### A table of work function and density of states near the Fermi level for films that contain vanadium

This table summarizes work function and density of states near the Fermi level of 16 films that contain vanadium, as computed at the LDA level with CP2K. Before the present calculations, each structure was relaxed with PBEsol.

```
crystal	crystal structure	film	work function (eV)	DOS within 0.2 eV of the Fermi level (states/eV per atom)
Zr2Ti2VN5(010)	Imm2	6.5 Å	3.2	0.52
TiVN2(110)	P4/mmm	8.3 Å	3.7	0.67
V2C(010)	Pbcn	8.5 Å	3.9	0.82
TiV2C2(11-20)	–	7 Å, Ti at the surface	3.9	0.69
ScVSi4(110)	–	8 Å, Sc at the surface	4.1	0.66
TiVSi2(010)	Cmmm	4.2 Å	4.2	0.85
TiVSi2Ge2(110)	F222	8.2 Å	4.3	0.74
VSb2(101)	I4/mcm	10.5 Å	4.5	0.77
VAl3(100)	I4/mmm	7.5 Å	4.6	0.68
VSiC2(11-20)	P3m1	6.2 Å	4.6	0.47
VNi2(010)	Immm	7.0 Å	4.7	1.24
Ti2VSi3(010)	Amm2	5.6 Å	4.7	0.81
VCo2MoSi2(100)	Pmn2_1	3.5 Å	4.9	1.22
ZrVNi4(100)	C2/m	11.7 Å	4.9	0.80
V3B4(100)	Immm	5.9 Å	5.0	0.54
VO2(100)	rutile	4.5 Å	5.8	0.40
```

No clear relation between density of states near the Fermi level and work function is apparent in this table. The 6 crystals that contain titanium have a mean work function of 4.0 eV, the others 4.7 eV.